Results for crystals with the rutile structure: band gap, mean nearest-neighbour distance and lattice parameter c

Each row of the table is one of 9 crystals with the rutile structure. The columns give the band gap, mean nearest-neighbour distance and lattice parameter c. All entries were obtained with rev-vdW-DF2 in VASP.

| crystal | band gap (eV) | mean nearest-neighbour distance (Å) | c (Å) |
|---|---|---|---|
| SiSe2 | 0.0 | 2.43 | 3.6204 |
| MoO2 | 0.0 | 2.00 | 3.1872 |
| WO2 | 0.0 | 1.98 | 2.6911 |
| TiH2 | 0.0 | 1.81 | 3.0732 |
| TeI2 | 0.5 | 3.01 | 4.0876 |
| SeI2 | 0.7 | 2.83 | 3.8960 |
| SI2 | 0.8 | 2.71 | 3.7682 |
| MnBr2 | 0.9 | 2.65 | 3.9245 |
| MgC2 | 2.5 | 1.55 | 4.9309 |

The series SI2 0.8 eV, SeI2 0.7 eV, TeI2 0.5 eV differs in one element only. That element moves down its group, and the band gap drops with each step. Crystals with a larger lattice parameter c mostly have a larger band gap as well. Compare TeI2 with SI2. TeI2 has the larger lattice parameter c of the two, 4.0876 Å against 3.7682 Å. Its band gap is still smaller, 0.5 eV against 0.8 eV. This pair is an exception.